Using GPAW with r2SCAN, I obtained the effective hole mass, band gap and effective electron mass of 11 crystals that contain selenium, listed in the table below. Before these calculations, I relaxed all structures with PBE+D3(BJ). The mean atomic mass follows from the formula alone and is not a result of the calculations.

| crystal | structure | hole mass (mₑ) | mean atomic mass (u) | band gap (eV) | electron mass (mₑ) |
|---|---|---|---|---|---|
| Al2TeSe | R3m | 0.38 | 65.1 | 1.141 | 0.370 |
| MoSeS | R3m | 0.73 | 69.0 | 0.763 | 0.594 |
| MoSeS | P6_3mc | 0.76 | 69.0 | 0.776 | 0.547 |
| W2Mo2SeS7 | P3m1 | 0.82 | 71.9 | 0.659 | 0.685 |
| Hf3Se2S4 | P-3m1 | 0.27 | 91.3 | 0.399 | 0.547 |
| WSeS | P6_3mc | 0.67 | 98.3 | 0.918 | 0.474 |
| WSeS | P-6m2 | 0.67 | 98.3 | 0.895 | 0.436 |
| WSeS | R3m | 0.67 | 98.3 | 0.937 | 0.491 |
| MoTeSe | P6_3mc | 1.01 | 100.8 | 0.655 | 0.498 |
| W2Se3S | P3m1 | 0.74 | 106.1 | 0.922 | 0.469 |
| WSe2 | P6_3/mmc | 0.77 | 113.9 | 0.984 | 0.452 |

- W2Mo2SeS7 has the largest effective electron mass in the table, at 0.685 mₑ, while the smallest effective electron mass, 0.370 mₑ, belongs to Al2TeSe.
- As a rule, though with some exceptions, I find a smaller effective electron mass for crystals whose band gap is larger.
- The tendency does not hold for WSeS (R3m) and WSeS (P-6m2). The band gap of WSeS (R3m) is larger (0.937 eV, against 0.895 eV for WSeS (P-6m2)). Its effective electron mass is larger (0.491 mₑ, against 0.436 mₑ).
- Another exception concerns MoSeS (R3m) and MoTeSe. Although the band gap of MoSeS (R3m) is larger (0.763 eV compared with 0.655 eV), its effective electron mass (0.594 mₑ) is larger than that of MoTeSe (0.498 mₑ).
- For W2Mo2SeS7 and MoTeSe I obtain nearly equal band gaps (0.659 eV and 0.655 eV) but distinctly different effective electron masses, namely 0.685 mₑ and 0.498 mₑ.
- The 4 crystals that contain molybdenum have a mean effective electron mass of 0.581 mₑ, compared with 0.463 mₑ for the others.